Summary of effective electron mass, band gap and formation energy for crystals of space group Cm that contain phosphorus

The effective electron mass, band gap and formation energy of 7 crystals of space group Cm that contain phosphorus were calculated with ABINIT at the PBE level and are collected in the table. Unlike the other columns, the mean atomic mass comes straight from the formula rather than from the calculations.

```
crystal	electron mass (mₑ)	mean atomic mass (u)	band gap (eV)	formation energy (eV/atom)
Ga4B3P7	0.341	38	0.65	-0.2586
Al3GaB2P6	0.337	30	0.71	-0.3414
Al5Ga3As7P	0.083	56	1.21	-0.4476
Al3Ga2Sb2As2P	0.067	64	0.31	-0.3073
Ga7InAs3P5	0.055	61	0.76	-0.3659
AlGa7As5P3	0.054	61	0.74	-0.3907
Ga8As7P	0.020	70	0.30	-0.3581
```

In most cases a crystal with a higher formation energy has a smaller band gap. The tendency does not hold for Ga4B3P7 against Ga8As7P: the formation energy is higher for Ga4B3P7 (-0.2586 eV/atom against -0.3581 eV/atom), whereas its band gap is larger (0.65 eV against 0.30 eV). PBE usually gives band gaps below the measured values.